The data cover 13 films with (0001) faces. For each one the table gives the work function, mean nearest-neighbour distance and density of states near the Fermi level. We calculated them with PBEsol, using CP2K.

| crystal | crystal structure | film | work function (eV) | mean nearest-neighbour distance (Å) | DOS within 0.2 eV of the Fermi level (states/eV per atom) |
|---|---|---|---|---|---|
| NbSi2(0001) | – | 9 Å, Nb at the surface | 4.218 | 2.574 | 0.74 |
| Ru(0001) | – | 9 Å, Ru at the surface | 5.272 | 2.580 | 1.22 |
| TaNbSi4(0001) | – | 9 Å, Ta at the surface | 4.425 | 2.586 | 0.75 |
| RhRu(0001) | – | 9 Å, Rh at the surface | 5.367 | 2.610 | 1.20 |
| TaGe2(0001) | – | 9 Å, Ta at the surface | 4.630 | 2.614 | 0.70 |
| RuMo(0001) | – | 9 Å, Mo at the surface | 5.176 | 2.626 | 0.89 |
| PdRu(0001) | – | 9 Å, Pd at the surface | 5.208 | 2.631 | 1.07 |
| Ti(0001) | P6/mmm | 10.4 Å | 3.423 | 2.682 | 1.32 |
| LuAl3(0001) | P6_3/mmc | 9.2 Å | 4.087 | 2.845 | 0.65 |
| Hf(0001) | hcp | 10.0 Å | 4.459 | 2.966 | 1.27 |
| Ba5Pb9Sb6(0001) | – | 14 Å, Sb at the surface | 3.514 | 3.357 | 0.57 |
| Ba5In6Pb9(0001) | – | 14 Å, In at the surface | 3.088 | 3.398 | 0.70 |
| BaPb3(0001) | – | 14 Å, Pb at the surface | 3.219 | 3.450 | 0.46 |

Among these crystals, the work function of RhRu(0001) is largest, at 5.367 eV. The work function of Ba5In6Pb9(0001) is smallest, at 3.088 eV. In most cases, the mean nearest-neighbour distance is smaller where the work function is larger. This is a tendency, not a rule. Compare PdRu(0001) and NbSi2(0001). PdRu(0001) has the larger work function, 5.208 eV against 4.218 eV. But its mean nearest-neighbour distance is larger, 2.631 Å against 2.574 Å. Mean work function: 5.256 eV for the 4 crystals that contain ruthenium, 3.896 eV for the others.